For 6 crystals of space group P-3m1 the calculated Young's modulus, elastic constant C33 and elastic constant C44 are given below. The calculations used rVV10 and were run in VASP.

| crystal | Young's modulus (GPa) | C33 (GPa) | C44 (GPa) |
|---|---|---|---|
| Al2Cd2Se5 | 45.5 | 58 | 12.5 |
| Zn2Al2Se5 | 50.8 | 63 | 11.5 |
| Si2SeS3 | 68.6 | 38 | 9.5 |
| FeH2O2 | 77.8 | 75 | 27.2 |
| NiH2O2 | 100.8 | 73 | 33.7 |
| MgH2O2 | 101.1 | 76 | 28.5 |

Crystals with a higher Young's modulus tend to have a higher elastic constant C33 as well, though not in every case. For Si2SeS3 and Al2Cd2Se5 the order is different: Si2SeS3 has the higher Young's modulus (68.6 GPa versus 45.5 GPa), while its elastic constant C33 (38 GPa) is lower than that of Al2Cd2Se5 (58 GPa). Taking the 3 crystals that contain selenium separately, their mean Young's modulus comes to 55.0 GPa, while the others average 93.2 GPa.